### Calculated work function, maximum atomic spin moment and density of states near the Fermi level of films that contain chromium

The following table contains calculated work function, maximum atomic spin moment and density of states near the Fermi level for 11 films that contain chromium. The calculations were done with LDA in SIESTA. The structures used here are those obtained from an earlier relaxation with PBEsol.

| crystal | crystal structure | film | work function (eV) | max. spin moment of an atom (μB) | DOS within 0.2 eV of the Fermi level (states/eV per atom) |
|---|---|---|---|---|---|
| CrO2(001) | P4_2/mnm | 7.2 Å | 6.2 | 2.5 | 0.22 |
| HfTiCrN3(110) | I4mm | 8.6 Å | 3.1 | 3.0 | 0.27 |
| Ti2CrN3(10-10) | P-3m1 | 7.7 Å | 3.6 | 1.8 | 0.46 |
| Cr3Se4(001) | C2/m | 16.8 Å | 4.9 | 3.5 | 0.48 |
| CrCo2Pd3O6(010) | C2/m | 12.8 Å | 4.8 | 2.4 | 0.54 |
| CrTe(10-10) | NiAs type | 10.5 Å | 4.7 | 3.8 | 0.62 |
| Cr3NiSb4(10-10) | P-3m1 | 10.3 Å | 4.8 | 3.1 | 0.65 |
| CrSb2(010) | Pnnm | 6.8 Å | 4.7 | 3.4 | 0.72 |
| BaCr2As2(101) | I4/mmm | 7.6 Å | 4.1 | 3.3 | 0.76 |
| ZnCrFeCo(110) | F-43m | 4.1 Å | 4.4 | 2.7 | 1.29 |
| CrFeTe2(11-20) | P-3m1 | 4.0 Å | 4.4 | 3.0 | 1.49 |

Within this set, the density of states near the Fermi level and the work function vary without any evident connection. The work function ranges from 3.1 eV for HfTiCrN3(110) to 6.2 eV for CrO2(001).